## Calculated mean nearest-neighbour distance and density of crystals of space group I4mm

The table below lists the mean nearest-neighbour distance and density of 17 crystals of space group I4mm, as they were calculated with PBEsol in ABINIT. The mean atomic mass was not a result of the calculations. It followed directly from the formula.

| crystal | mean atomic mass (u) | mean nearest-neighbour distance (Å) | density (g/cm³) |
|---|---|---|---|
| TaVO5 | 44.56 | 1.7947 | 4.40 |
| WGeO5 | 48.07 | 1.8051 | 4.97 |
| BaSrTiO4 | 48.12 | 2.1493 | 5.62 |
| SnP | 74.84 | 2.6148 | 5.73 |
| SrLaAlO4 | 45.36 | 2.0730 | 6.05 |
| LaScInN3 | 56.78 | 2.2060 | 6.65 |
| SnSb | 120.23 | 2.8890 | 6.81 |
| BaTi2PbO6 | 53.63 | 2.0396 | 7.07 |
| ZrTiPb2O6 | 64.95 | 2.0489 | 8.11 |
| LuScInN3 | 62.79 | 2.2622 | 8.47 |
| ZrSnPb2O6 | 72.03 | 2.1377 | 8.54 |
| TiSnPb2O6 | 67.70 | 2.0758 | 8.69 |
| Zr2HfNb2N5 | 61.68 | 2.2162 | 9.16 |
| HfTiPb2O6 | 73.68 | 2.0558 | 9.35 |
| Ta2NbSiC2 | 84.49 | 2.2477 | 10.16 |
| TiTaCu2Ag | 92.76 | 2.6775 | 10.51 |
| TiCu2AgW | 93.33 | 2.6704 | 10.92 |

As a tendency, the mean nearest-neighbour distance increased along with the mean atomic mass across the table. An exception was found in ZrTiPb2O6 and BaSrTiO4. Although the mean atomic mass was higher for ZrTiPb2O6 (64.95 u) than for BaSrTiO4 (48.12 u), the mean nearest-neighbour distance of ZrTiPb2O6 was smaller: 2.0489 Å against 2.1493 Å.

The comparison of HfTiPb2O6 with LaScInN3 gave one more exception. In spite of the higher mean atomic mass of HfTiPb2O6, 73.68 u compared with 56.78 u, its mean nearest-neighbour distance of 2.0558 Å was smaller than the 2.2060 Å of LaScInN3. Although SnP and HfTiPb2O6 hardly differed in mean atomic mass (74.84 u against 73.68 u), they differed clearly in mean nearest-neighbour distance, which was 2.6148 Å for SnP and 2.0558 Å for HfTiPb2O6.